Here we collect 20 crystals that contain tin. For each, the shear modulus and Debye temperature were calculated with SevenNet-0, using SevenNet.

| crystal | structure | shear modulus (GPa) | elastic Debye temperature (K) |
|---|---|---|---|
| LuHgSn | half-Heusler | 4 | 68.52 |
| BaGa4Sn | P3m1 | 5 | 106.86 |
| Ge3SnPb3C | Cm | 7 | 111.82 |
| Si2GeSn3Se12 | P1 | 8 | 145.29 |
| Mg6InSn | P4/mmm | 7 | 169.48 |
| SiSn3 | P-4m2 | 15 | 180.38 |
| SnPb3S4 | P4/mmm | 22 | 201.57 |
| Li2MgSnSe3S | Pc | 12 | 209.96 |
| Si2GeSn3S12 | P1 | 11 | 211.49 |
| Si5Sn2Pb | P-42m | 17 | 215.67 |
| ZnSnBi2O6 | R3 | 27 | 250.99 |
| Sr5CaGeSnO2 | Amm2 | 22 | 251.31 |
| SiGeSn2N4 | Pma2 | 45 | 379.54 |
| Sr2SnPbO6 | P4mm | 53 | 381.59 |
| Sn4Bi3SbO14 | R-3m | 66 | 400.73 |
| Ge3Sn3N8 | Cc | 53 | 420.94 |
| SrHf2SnO6 | P4/mmm | 84 | 451.56 |
| BaSnO3 | cubic perovskite | 81 | 464.42 |
| HfSiSn2O8 | Pmmm | 94 | 543.65 |
| ZrSiGeSnO8 | I-4m2 | 79 | 573.98 |

Among these crystals, HfSiSn2O8 has the highest shear modulus, at 94 GPa, and LuHgSn the lowest shear modulus, at 4 GPa. Crystals with a higher Debye temperature mostly have a higher shear modulus as well, although this is a tendency rather than a strict rule.

Not every pair follows this. Although Si2GeSn3S12 has a higher Debye temperature than SiSn3 (211.49 K against 180.38 K), its shear modulus is lower (11 GPa against 15 GPa). For the 8 crystals that contain oxygen, the mean shear modulus comes to 63 GPa. The remaining crystals average 17 GPa.